Reading a table of volume per atom, longitudinal speed of sound, elastic constant C11 and density for crystals that contain palladium

Each row of the table is one of 9 crystals that contain palladium, and the columns give the volume per atom, longitudinal speed of sound, elastic constant C11 and density. These values were obtained by calculation with MACE-MPA-0 in MACE.

| crystal | structure | volume per atom (Å³) | longitudinal speed of sound (km/s) | C11 (GPa) | density (g/cm³) |
|---|---|---|---|---|---|
| AuPd | P4/mmm | 16.8 | 3.552 | 176 | 15.02 |
| InPd5 | P-62m | 16.2 | 4.261 | 201 | 11.04 |
| In2Ni3Pd | P-6m2 | 16.7 | 4.264 | 173 | 8.50 |
| Pd2SiGe | Pmm2 | 15.0 | 4.528 | 137 | 8.69 |
| PdRh2O4 | spinel | 12.1 | 5.007 | 174 | 7.35 |
| FeNiPd2 | P4/mmm | 13.7 | 5.274 | 252 | 9.95 |
| PdMoSi | half-Heusler | 16.4 | 5.588 | 238 | 7.77 |
| FeNi2Pd | P4/mmm | 12.5 | 5.741 | 254 | 9.30 |
| CoNi2Pd | R3m | 12.3 | 5.787 | 341 | 9.58 |

- For elastic constant C11, the table runs from 137 GPa for Pd2SiGe up to 341 GPa for CoNi2Pd.
- There is a tendency here, though not a strict law. A higher elastic constant C11 generally goes with a higher longitudinal speed of sound.
- Not every pair follows this rule. AuPd has a higher elastic constant C11 than Pd2SiGe (176 GPa against 137 GPa), yet its longitudinal speed of sound is lower: 3.552 km/s against 4.528 km/s.
- A mean elastic constant C11 of 255 GPa for the 4 crystals that contain nickel stands against 185 GPa for all the others.
- AuPd and PdRh2O4 have nearly the same elastic constant C11, 176 GPa and 174 GPa, but clearly different longitudinal speed of sound: 3.552 km/s against 5.007 km/s.